### Densities of crystals that contain aluminium

The table that follows gathers 9 crystals that contain aluminium together with their densities. The values are not measured but calculated, with GFN1-xTB as implemented in tblite. The mean atomic mass in the table is not a result of the calculations. It follows directly from the chemical formula.

| crystal | structure | mean atomic mass (u) | density (g/cm³) |
|---|---|---|---|
| AlB3N4 | R3m | 14.4 | 3.32 |
| Al3InP4 | Amm2 | 40.0 | 2.92 |
| Al4As3N | P-43m | 43.3 | 3.81 |
| Al3InAsP3 | R3m | 45.5 | 3.34 |
| Al3Ga3As2P4 | Cm | 47.0 | 3.53 |
| Al3In2As2P3 | R3m | 55.3 | 3.94 |
| Al3GaSbAs2P | Pm | 56.7 | 4.12 |
| AlInAsP | P-4m2 | 61.9 | 4.30 |
| Al2Ga2SbAs3 | R3m | 67.5 | 4.69 |

No crystal in the table exceeds Al2Ga2SbAs3 in density (4.69 g/cm³), and none falls below Al3InP4 (2.92 g/cm³). By and large, density and mean atomic mass move in the same direction in this table. A counterexample: AlB3N4 (density 3.32 g/cm³, mean atomic mass 14.4 u) and Al3InP4 (density 2.92 g/cm³, mean atomic mass 40.0 u). The density of AlB3N4 is higher, yet its mean atomic mass is lower. Comparing Al3InP4 with AlB3N4, the heavier atoms of Al3InP4 are outweighed by the larger space they fill. With a volume per atom of 22.7 Å³ against 7.2 Å³, Al3InP4 ends up as the less dense crystal. Averaged over the 3 crystals that contain gallium, the density is 4.11 g/cm³. For the remaining crystals the mean is 3.60 g/cm³.